The table below lists the change in volume per atom, distance to the site's neighbours, maximum gap near the Fermi level and substitution energy of 8 point defects in crystals that contain silicon, calculated at the PBEsol level with VASP.

| crystal | crystal structure | defect | change in volume (%) | mean distance to neighbours (Å) | max. gap near the Fermi level (eV) | substitution energy (eV) |
|---|---|---|---|---|---|---|
| MgSiN2 | Pna2_1 | Ag-doped, cell of 32 atoms | 1.13 | 2.234 | 3.071 | 4.694 |
| ZrSiO4 | I4_1/amd | Bi-doped, cell of 48 atoms | 3.67 | 2.037 | 2.523 | 8.999 |
| SnSiO4 | Cmmm | B-doped, cell of 24 atoms | 3.04 | 1.933 | 1.702 | 4.427 |
| LiSiNO | Pca2_1 | Mn-doped, cell of 32 atoms | 0.87 | 2.092 | 1.402 | 4.306 |
| Si6Ge5Sn | P3m1 | P-doped, cell of 36 atoms | -0.18 | 2.477 | 0.364 | -0.104 |
| Si11Ge5 | Pm | Sb-doped, cell of 32 atoms | 1.12 | 2.585 | 0.337 | 0.900 |
| Si4Ge | R-3m | Bi-doped, cell of 30 atoms | 1.91 | 2.644 | 0.325 | 1.622 |
| Si5Sn | I-4m2 | Sb-doped, cell of 30 atoms | -0.30 | 2.580 | 0.266 | 0.452 |

Crystals whose distance to the site's neighbours is larger mostly show a smaller maximum gap near the Fermi level. Ag-doped MgSiN2 and B-doped SnSiO4 are an exception: the distance to the site's neighbours of Ag-doped MgSiN2 is larger (2.234 Å against 1.933 Å), but its maximum gap near the Fermi level of 3.071 eV is larger than that of B-doped SnSiO4 (1.702 eV). The distance to the site's neighbours ranges from 1.933 Å for B-doped SnSiO4 to 2.644 Å for Bi-doped Si4Ge. For the 3 entries that contain oxygen, the mean distance to the site's neighbours is 2.021 Å. The remaining entries have a mean of 2.504 Å.

Energies are for neutral defects, referenced to the pure elements as the source and sink of atoms.